Computed volume per atom and Young's modulus of crystals that contain caesium

The table lists 9 crystals that contain caesium. For each, it gives the volume per atom and Young's modulus. The values were calculated with PBEsol in VASP 6.6.1.

\begin{tabular}{lrrr}
\hline
crystal & structure & volume per atom (Å³) & Young's modulus (GPa) \\
\hline
CsPbI2Br & P4/mmm & 46.21 & 20.75 \\
Cs2GaAgF6 & Fm-3m & 16.76 & 38.52 \\
Cs2Pd2PtS4 & Fmmm & 26.11 & 25.82 \\
CsCl & P6\_3/mmc & 50.54 & 7.26 \\
Cs4ICl3 & Im-3m & 37.51 & 23.90 \\
Cs4I3Cl & Im-3m & 43.51 & 20.46 \\
Cs5Br2Cl3 & Cmmm & 35.65 & 25.61 \\
CsKTe & half-Heusler & 51.26 & 11.97 \\
CsBaBr3 & Pnma & 39.92 & 16.42 \\
\hline
\end{tabular}

A higher Young's modulus generally went with a smaller volume per atom. This was a tendency, not a strict rule. CsPbI2Br went against this. Its Young's modulus was higher than that of CsBaBr3 (20.75 GPa against 16.42 GPa). Yet its volume per atom was larger: 46.21 Å³ against 39.92 Å³. Cs2GaAgF6 had the highest Young's modulus in the table, 38.52 GPa. CsCl had the lowest, 7.26 GPa.

Whether each crystal can be made was not settled by these calculations. Some are paper crystals only.